Here are 13 crystals of four elements with their minimum direct gaps. The values come from B3LYP calculations run in Quantum ESPRESSO 7.5. The geometries used here were relaxed with PBEsol first. The mean atomic mass is simply taken from each formula and isn't part of the calculated results.

```
crystal            minimum direct gap (eV)  mean atomic mass (u)
BaCaTi2O6 (Fm-3m)                    3.641                  36.9
KV2HO6 (R3)                          3.959                  23.8
Ba2ZrTiO6 (Fm-3m)                    4.235                  51.0
ZrHfSi2O8 (Pm)                       6.981                  37.8
KLaTi2O6 (Fm-3m)                     3.651                  37.0
BaSrTi2O6 (Fm-3m)                    3.618                  41.7
CdHgPBr (Pmm2)                       2.162                 106.0
K2NbVO6 (Fm-3m)                      2.091                  31.8
ZrTiSi2O8 (Pm)                       6.361                  26.9
Ba2ZrTiO6 (P4mm)                     4.365                  51.0
NbVAg2O6 (Fm-3m)                     1.816                  45.6
Na2NbVO6 (Fm-3m)                     2.122                  28.6
V2AgHO6 (R3)                         2.445                  30.7
```

The largest minimum direct gap belongs to ZrHfSi2O8 (6.981 eV), the smallest to NbVAg2O6 (1.816 eV). There is no clear trend linking minimum direct gap to mean atomic mass among these crystals.